Results for crystals of space group Pmmm that contain oxygen: mean nearest-neighbour distance, minimum direct gap and lattice thermal conductivity at 300 K

Calculations with PBEsol in the unnamed code gave the mean nearest-neighbour distance, minimum direct gap and lattice thermal conductivity at 300 K of the 8 crystals of space group Pmmm that contain oxygen listed here.

```
crystal,mean nearest-neighbour distance (Å),minimum direct gap (eV),lattice thermal conductivity at 300 K (W/(m K))
Si3GeO8,1.7852,3.90,46.56
SiGeO4,1.8163,2.95,34.62
SiGe3O8,1.8479,2.22,34.31
TiGe3O8,1.8954,1.29,23.12
Ge3SnO8,1.9076,1.06,22.01
GeSnO4,1.9523,0.73,14.18
GeSn3O8,1.9963,0.75,18.36
Hf3GeO8,2.0133,1.58,11.13
```

At 2.0133 Å, Hf3GeO8 showed the largest mean nearest-neighbour distance of the table. Si3GeO8 showed the smallest mean nearest-neighbour distance, at 1.7852 Å. Mean nearest-neighbour distance and lattice thermal conductivity at 300 K tended to move in opposite directions: where the mean nearest-neighbour distance was larger, the lattice thermal conductivity at 300 K was mostly lower. GeSn3O8 and GeSnO4 did not follow this tendency. GeSn3O8 had the larger mean nearest-neighbour distance of the two (1.9963 Å against 1.9523 Å), but its lattice thermal conductivity at 300 K of 18.36 W/(m K) was higher than the 14.18 W/(m K) of GeSnO4.